GPAW 26.7.0 was used to calculate the band gaps of 13 crystals of space group R3 with PBEsol, and the results were entered in the table. Structural relaxation had been carried out earlier with a different method, PBE. The mean atomic mass listed for each crystal followed from its formula and was not computed.

| crystal | mean atomic mass (u) | band gap (eV) |
|---|---|---|
| Ti2FeCoO6 | 30.65 | 0.200 |
| MgZnSn2O6 | 42.31 | 1.763 |
| Li2HfWS6 | 56.86 | 0.626 |
| Mg5ZnSe6 | 55.06 | 2.148 |
| LaFeBi2O6 | 70.87 | 1.165 |
| Pd4Te7S | 112.58 | 0.000 |
| Hf3Ge3N8 | 61.82 | 1.108 |
| MgZnSi2O6 | 24.18 | 4.170 |
| Sc3AlO6 | 25.78 | 4.275 |
| FeRuBi2O6 | 67.09 | 0.000 |
| AlBi3O6 | 74.99 | 2.253 |
| Co3NiSn4 | 88.79 | 0.000 |
| Sc2TaNbSe6 | 83.76 | 0.000 |

Taken separately, the 3 crystals that contain magnesium averaged 2.694 eV in band gap, while the others averaged 0.963 eV. The table showed a tendency for crystals of larger band gap to have a lower mean atomic mass. An exception was AlBi3O6: its band gap of 2.253 eV was larger than the 0.200 eV of Ti2FeCoO6, yet its mean atomic mass, 74.99 u, was higher than that of Ti2FeCoO6, 30.65 u. Some of these crystals exist only on paper, and calculations of this kind did not show whether all of them can be made.